The table lists the formation energy, density and volume per atom of 16 crystals of space group P3m1, calculated with PET-MAD-S 1.6 in UPET 0.3.1. One column is not a calculated result: the mean atomic mass, which is fixed by the formula.

```
crystal      formation energy (eV/atom)  mean atomic mass (u)  density (g/cm³)  volume per atom (Å³)
MgHg2AsP                          0.018                   106              8.0                  22.0
HgGeBi2                           0.238                   173              8.0                  35.9
ZrMoCS                           −0.916                    58              6.8                  14.2
YAlInN3                          −0.977                    45              6.4                  11.8
GaAuS2                           −0.321                    83              6.4                  21.4
MgZn5Cd2Te8                      −0.631                   100              5.4                  30.7
Cd6TeSe2S3                       −0.743                    88              5.2                  28.0
Al2InBN4                         −0.798                    29              4.6                  10.5
MgCu7Se2S6                       −0.419                    51              4.6                  18.5
Si4SnC3                           0.349                    33              4.0                  13.8
AlGa2InP4                        −0.505                    51              3.9                  21.6
Si4GeSn                           0.103                    51              3.7                  22.8
ScAlAs2                          −0.785                    55              3.6                  25.7
TiSi7C8                          −0.308                    21              3.3                  10.7
CuAgB2H8                          0.179                    17              3.0                   9.4
Na4PBr2N                         −1.019                    37              2.7                  22.7
```

For the formation energy, the extremes are Si4SnC3 at 0.349 eV/atom and Na4PBr2N at −1.019 eV/atom. Sorting by formation energy does not bring the mean atomic mass into any recognisable order for this set. For the 3 crystals that contain nitrogen, the formation energy averages −0.931 eV/atom. The other crystals average −0.288 eV/atom.